Each row is one of 15 crystals of space group I4/mmm, and the columns give the elastic constant C13, density and shear modulus. The numbers are calculated, using PET-OMAD-S as implemented in UPET 0.3.1.

| crystal | C13 (GPa) | density (g/cm³) | shear modulus (GPa) |
|---|---|---|---|
| BaIr2P2 | 54.0 | 10.0 | 55.77 |
| Al2Os | 125.5 | 9.8 | 118.80 |
| HfCo2Si2 | 129.3 | 9.0 | 103.58 |
| La2Bi | 30.4 | 8.2 | 9.98 |
| TaAl3 | 46.5 | 7.0 | 82.75 |
| MgPb2SeS2 | 19.9 | 6.7 | 16.71 |
| Ag3BrCl2 | 42.9 | 6.2 | 8.48 |
| ScZn2 | 65.4 | 5.9 | 43.37 |
| Y2Sc2GaN5 | 101.3 | 5.5 | 122.45 |
| Ti2VC3 | 105.9 | 5.3 | 160.88 |
| YSc2BN4 | 97.1 | 4.5 | 76.37 |
| KAgO | 15.7 | 4.2 | 12.69 |
| Ta2S5 | 45.7 | 3.7 | 21.98 |
| Ca2Sb | 17.5 | 3.7 | 26.69 |
| Sc2AlC2 | 47.4 | 3.5 | 98.00 |

The elastic constant C13 is highest for HfCo2Si2 (129.3 GPa) and lowest for KAgO (15.7 GPa). As a rough pattern, crystals with a higher elastic constant C13 also tend to have a higher shear modulus, though not every pair follows it. One pair that breaks the pattern is Ag3BrCl2 and Ca2Sb. The elastic constant C13 of Ag3BrCl2 is 42.9 GPa and that of Ca2Sb is 17.5 GPa, yet the shear modulus of Ag3BrCl2, 8.48 GPa, is lower than the 26.69 GPa of Ca2Sb.